Below are 9 films that contain nickel with their surface energy, work function and mean nearest-neighbour distance. The values come from PBE calculations in VASP 6.6.1.

| crystal | crystal structure | film | surface energy (J/m²) | work function (eV) | mean nearest-neighbour distance (Å) |
|---|---|---|---|---|---|
| FeNi3(100) | Pmmn | 8.1 Å | 2.0 | 4.99 | 2.462 |
| NiPd(10-10) | R-3m | 4.7 Å | 1.6 | 4.89 | 2.466 |
| VNiPd(110) | Imm2 | 6.5 Å | 1.9 | 4.85 | 2.495 |
| NiRu(101) | P4/mmm | 4.2 Å | 1.9 | 5.14 | 2.480 |
| TiCoNiSi6(100) | I4mm | 5.5 Å | 1.5 | 4.62 | 2.347 |
| Al3Ni2Cu2(001) | C2/m | 11.7 Å | 1.7 | 4.37 | 2.444 |
| NiSi(001) | P2_13 | 4.5 Å | 0.9 | 4.73 | 2.300 |
| Al4Ni(001) | I4/m | 9.7 Å | 0.9 | 4.19 | 2.497 |
| CoNi2Si6(11-20) | P-3m1 | 3.8 Å | 1.4 | 4.60 | 2.303 |

Where the work function is larger, the surface energy is mostly higher too. Compare NiSi(001) with Al3Ni2Cu2(001): the work function is 4.73 eV and 4.37 eV respectively, so NiSi(001) has the larger work function, yet its surface energy is lower (0.9 J/m² against 1.7 J/m²). At 5.14 eV, the work function of NiRu(101) is the largest in the table. That of Al4Ni(001), 4.19 eV, is the smallest.